# The net spin moment per atom and degree of spin polarisation near the Fermi level of crystals of space group Amm2

For this report I calculated the net spin moment per atom and degree of spin polarisation near the Fermi level of 15 crystals of space group Amm2, using PBE in CP2K, and the results are gathered in the table below. Prior to the calculations reported here, each structure was relaxed with PBEsol. The mean atomic mass in the table is not a calculated result, as it follows directly from the chemical formula.

```
crystal      net moment per atom (μB)  mean atomic mass (u)  degree of spin polarisation (%)
RuPbSO3                         0.232                 64.72                             11.3
VMnB2                           0.393                 31.88                             35.1
Fe3Pt2Re3                       0.492                139.54                             24.4
Ta2Cr3CN4                       0.090                 58.59                              6.5
TaMnB2                          0.471                 64.38                             32.8
Co2CuAg3Sn2                     0.356                 92.81                             43.9
VWO5                            0.117                 44.97                             75.4
Fe3NiPdPt                       1.647                 87.95                             51.1
RuPbTeO3                        0.154                 80.64                              5.1
Fe3Mo3Sn2                       0.895                 86.60                              5.3
Fe3Ni2Re3                       0.495                105.44                             21.6
NbMnB2                          0.481                 42.37                             37.6
Mn5FeSn2                        1.291                 70.99                              4.2
CoRu5Si2Ge                      0.186                 77.01                             16.4
Co3PtSi4                        0.204                 60.53                             39.5
```

Looking at the degree of spin polarisation near the Fermi level, the two ends of the range are VWO5 at 75.4 % and Mn5FeSn2 at 4.2 %. The mean atomic mass and the degree of spin polarisation near the Fermi level do not appear to be related in any obvious way here. Fe3NiPdPt (mean atomic mass 87.95 u) and Fe3Mo3Sn2 (mean atomic mass 86.60 u) are nearly identical in mean atomic mass but not in degree of spin polarisation near the Fermi level, which is 51.1 % and 5.3 % respectively. This type of calculation does not establish that every crystal listed can be made. Some of them exist only on paper.